Crystals of three elements: density and mean nearest-neighbour distance

The following 16 crystals of three elements were calculated with PBE in SIESTA 5.4.2, and the table gives their density and mean nearest-neighbour distance. Mean atomic masses follow from the formula of each crystal and are not results of the calculations.

| crystal | mean atomic mass (u) | density (g/cm³) | mean nearest-neighbour distance (Å) |
|---|---|---|---|
| Na2BrF (P4/mmm) | 36.2 | 2.78 | 2.769 |
| Li8ZrO6 (R-3) | 16.2 | 2.90 | 1.958 |
| TiSiC2 (P3m1) | 25.0 | 3.47 | 1.950 |
| Si5SnC2 (P-42m) | 35.4 | 3.61 | 2.119 |
| TiSnS4 (Cmmm) | 49.1 | 3.67 | 2.463 |
| CuScO2 (P6_3/mmc) | 35.1 | 4.47 | 1.922 |
| Co2PdSi6 (I4/mmm) | 43.6 | 5.17 | 2.343 |
| ZnInH3 (cubic perovskite) | 36.6 | 5.18 | 2.105 |
| LaTiO3 (P3m1) | 47.0 | 5.76 | 2.176 |
| Cd2SO (P4/mmm) | 68.2 | 6.55 | 2.552 |
| Ta2NbSi6 (C222) | 69.3 | 7.80 | 2.589 |
| NaCu4Bi2 (R-3m) | 99.3 | 7.96 | 2.673 |
| GaCd6Bi (R-3m) | 119.1 | 8.07 | 3.016 |
| InNiCu2 (F-43m) | 75.2 | 9.00 | 2.621 |
| Hf3Ti2N5 (I4/mmm) | 70.1 | 10.48 | 2.200 |
| HfWO4 (P4/mmm) | 71.1 | 11.16 | 2.160 |

- Crystals with a larger mean nearest-neighbour distance tend to have a higher mean atomic mass as well, though not in every case.
- Na2BrF and HfWO4 do not follow this tendency. Na2BrF has the larger mean nearest-neighbour distance (2.769 Å against 2.160 Å), but its mean atomic mass (36.2 u) is lower than that of HfWO4 (71.1 u).
- The largest mean nearest-neighbour distance in the table belongs to GaCd6Bi (3.016 Å), the smallest to CuScO2 (1.922 Å).